Calculated density of states near the Fermi level, formation energy and volume per atom of crystals that contain manganese

This table covers 12 crystals that contain manganese. Their density of states near the Fermi level, formation energy and volume per atom were calculated with LDA using VASP. The mean atomic mass is not a calculated result. It follows from the chemical formula.

| crystal | structure | DOS within 0.2 eV of the Fermi level (states/eV per atom) | mean atomic mass (u) | formation energy (eV/atom) | volume per atom (Å³) |
|---|---|---|---|---|---|
| HfMnN2 | P3m1 | 0.747 | 65.4 | -1.298 | 10.46 |
| MnNi2Cu | Cmmm | 1.099 | 59.0 | 0.089 | 10.54 |
| TaMnAlNi | F-43m | 0.752 | 80.4 | -0.334 | 12.66 |
| Mn3PdIrMo3 | Pm | 1.169 | 93.9 | 0.001 | 13.07 |
| SrMnSO2 | P4/mmm | 0.549 | 41.3 | -1.844 | 13.43 |
| MnGeO4 | Cmmm | 0.103 | 31.9 | -2.018 | 9.07 |
| MnP | Pnma | 1.046 | 43.0 | -0.757 | 10.91 |
| MnFeCo3Pd3 | Pmmm | 1.313 | 75.9 | 0.101 | 11.92 |
| Mn3Re3Sn2 | Pm | 0.824 | 120.1 | 0.265 | 14.18 |
| MnFeNi | P3m1 | 1.246 | 56.5 | -0.051 | 9.91 |
| Mn3GaN | Pm-3m | 0.708 | 49.7 | -0.506 | 10.07 |
| MnCo2 | CdI2 type | 1.494 | 57.6 | -0.017 | 9.73 |

In most cases, a crystal whose density of states near the Fermi level is higher also has a higher formation energy. Against the trend, MnFeNi combines a higher density of states near the Fermi level than Mn3Re3Sn2 (1.246 states/eV per atom versus 0.824 states/eV per atom) with a lower formation energy (-0.051 eV/atom versus 0.265 eV/atom). In the comparison of MnP with TaMnAlNi, too, the tendency does not hold. With 1.046 states/eV per atom, MnP has the higher density of states near the Fermi level of the two (TaMnAlNi: 0.752 states/eV per atom), yet its formation energy of -0.757 eV/atom is lower than the -0.334 eV/atom found for TaMnAlNi. Similar density of states near the Fermi level does not imply similar formation energy: HfMnN2 (0.747 states/eV per atom, -1.298 eV/atom) and TaMnAlNi (0.752 states/eV per atom, -0.334 eV/atom) show this. MnCo2 shows the highest density of states near the Fermi level in the table (1.494 states/eV per atom), while MnGeO4 shows the lowest (0.103 states/eV per atom).